Recorded below are the mean nearest-neighbour distance and formation energy of 9 crystals of space group Amm2. Every value was calculated with r2SCAN using VASP.

| crystal | mean nearest-neighbour distance (Å) | formation energy (eV/atom) |
|---|---|---|
| Th3Co3Sn2Pb | 2.80 | -0.3974 |
| In4AsP3 | 2.57 | -0.3707 |
| Co3Pd2RuSi3 | 2.34 | -0.4299 |
| Y5GaN6 | 2.21 | -1.5789 |
| YScAlN3 | 2.13 | -1.6082 |
| Ba3ZrTi2O9 | 2.11 | -3.5155 |
| ZrHf6SnO16 | 2.04 | -3.5976 |
| K3TaNb2B2O12 | 1.84 | -2.8265 |
| Sc3ZrB2C4 | 1.78 | -0.7727 |

The mean nearest-neighbour distance and the formation energy broadly go together: crystals whose mean nearest-neighbour distance is larger mostly have a higher formation energy. The tendency fails for Ba3ZrTi2O9 relative to Sc3ZrB2C4: the mean nearest-neighbour distance is larger for Ba3ZrTi2O9 (2.11 Å, as against 1.78 Å), whereas the formation energy is lower (-3.5155 eV/atom, as against -0.7727 eV/atom). The mean nearest-neighbour distance ranges from 1.78 Å for Sc3ZrB2C4 to 2.80 Å for Th3Co3Sn2Pb. The mean nearest-neighbour distance hardly separates YScAlN3 (2.13 Å) from Ba3ZrTi2O9 (2.11 Å), yet the formation energy does, at -1.6082 eV/atom and -3.5155 eV/atom.